### Worked example: formation energy, elastic constant C33, mean nearest-neighbour distance and elastic constant C11 of crystals of space group P3m1

In this example, 8 crystals of space group P3m1 are compared. Their formation energy, elastic constant C33, mean nearest-neighbour distance and elastic constant C11 were calculated with PET-OMat-S, using UPET.

```
crystal,formation energy (eV/atom),C33 (GPa),mean nearest-neighbour distance (Å),C11 (GPa)
ZrHfTi4N6,-1.76,424.0,2.17,434
TiTaMoP3,-0.88,388.3,2.50,252
NbVN,-0.83,369.6,2.07,382
CuAuPdSn,-0.05,158.3,2.57,85
Zn3BeSeS3,-0.78,150.2,2.31,112
ZnBePbSe3,-0.52,73.2,2.45,66
Cd2TeSe,-0.53,65.3,2.74,58
MnPb2TeSe2,-0.41,63.5,2.95,64
```

The lowest formation energy in this set, −1.76 eV/atom, belongs to ZrHfTi4N6, and the highest formation energy, −0.05 eV/atom, belongs to CuAuPdSn. When the crystals are compared in pairs, the one with the higher elastic constant C11 usually has the lower formation energy. Not all crystals follow the trend, as CuAuPdSn and Cd2TeSe show. The elastic constant C11 is higher for CuAuPdSn (85 GPa versus 58 GPa), but the formation energy of CuAuPdSn, −0.05 eV/atom, is higher than that of Cd2TeSe, −0.53 eV/atom.